## Minimum direct gaps of crystals that contain sulfur

The minimum direct gaps of 13 crystals that contain sulfur follow. They were calculated with FLEUR MaX-R8.1, using LDA. A relaxation with r2SCAN+D3(BJ) preceded these calculations. The mass column needs no calculation. The formula fixes it.

| crystal | mean atomic mass (u) | minimum direct gap (eV) |
|---|---|---|
| In2SeS (P-6m2) | 85.2 | 0.3 |
| Bi2S3 (R-3m) | 102.8 | 0.6 |
| HfPtSe2S2 (Pm) | 99.3 | 0.7 |
| ZrSn2S6 (C2/m) | 57.9 | 0.8 |
| HgPbS2 (R3m) | 118.0 | 1.0 |
| PtSnSe2S2 (P2/m) | 89.3 | 1.0 |
| WMoSe2S2 (P-3m1) | 83.6 | 1.3 |
| ZrS2 (P6_3mc) | 51.8 | 1.4 |
| WMoS4 (P-6m2) | 68.0 | 1.5 |
| W2MoS6 (P3m1) | 72.9 | 1.5 |
| GaS (P6_3/mmc) | 50.9 | 1.5 |
| WMoS4 (Cm) | 68.0 | 1.6 |
| SiS2 (Ibam) | 30.7 | 2.9 |

Of all entries, SiS2 has the largest minimum direct gap: 2.9 eV. At the other end is In2SeS, with 0.3 eV. There is a negative tendency. Where the minimum direct gap is larger, the mean atomic mass is mostly lower.

Not every pair fits. For HgPbS2 the minimum direct gap is 1.0 eV and the mean atomic mass is 118.0 u. For In2SeS they are 0.3 eV and 85.2 u. The mean atomic mass of HgPbS2 is higher, although its minimum direct gap is larger. Likewise, the minimum direct gap of WMoSe2S2, 1.3 eV, is larger than that of ZrSn2S6, 0.8 eV. The mean atomic mass of WMoSe2S2 is higher, however: 83.6 u compared with 57.9 u. Split the table. The 4 crystals that contain selenium average 0.8 eV in minimum direct gap. The others average 1.4 eV.